### Maximum atomic spin moment, maximum shift of a host atom and gap between filled and empty levels for nitrogen interstitials

I calculated the maximum atomic spin moment, maximum shift of a host atom and gap between filled and empty levels for 9 nitrogen interstitials with PBE, using VASP, and list the results below.

| crystal | crystal structure | defect | max. spin moment of an atom (μB) | max. shift of a host atom (Å) | gap between filled and empty levels (eV) |
|---|---|---|---|---|---|
| Sc3InN4 | I4/mmm | N interstitial, cell of 33 atoms | 0.24 | 0.6 | 0.0 |
| AlGa2N3 | P3m1 | N interstitial, cell of 37 atoms | 0.41 | 0.6 | 0.5 |
| Ge3N4 | P31c | N interstitial, cell of 29 atoms | 0.32 | 0.6 | 0.8 |
| YSc2InN4 | Pmm2 | N interstitial, cell of 33 atoms | 0.20 | 0.7 | 0.0 |
| Si3N4 | P31c | N interstitial, cell of 29 atoms | 0.34 | 0.4 | 0.6 |
| YN | zinc blende | N interstitial, cell of 33 atoms | 0.23 | 1.0 | 0.0 |
| AlGaInN3 | P3m1 | N interstitial, cell of 37 atoms | 0.41 | 0.7 | 0.4 |
| ZrO2 | P4_2/mnm | N interstitial, cell of 25 atoms | 0.44 | 0.7 | 1.2 |
| TiO2 | P4_2/mnm | N interstitial, cell of 25 atoms | 0.41 | 0.7 | 0.8 |

The 3 crystals that contain indium have a mean gap between filled and empty levels of 0.1 eV, against 0.7 eV for the others. Crystals with a larger gap between filled and empty levels mostly have a larger maximum atomic spin moment as well. The N interstitial in Ge3N4 goes against this. Its gap between filled and empty levels is larger than that of the N interstitial in AlGaInN3 (0.8 eV against 0.4 eV), yet its maximum atomic spin moment is smaller (0.32 μB against 0.41 μB).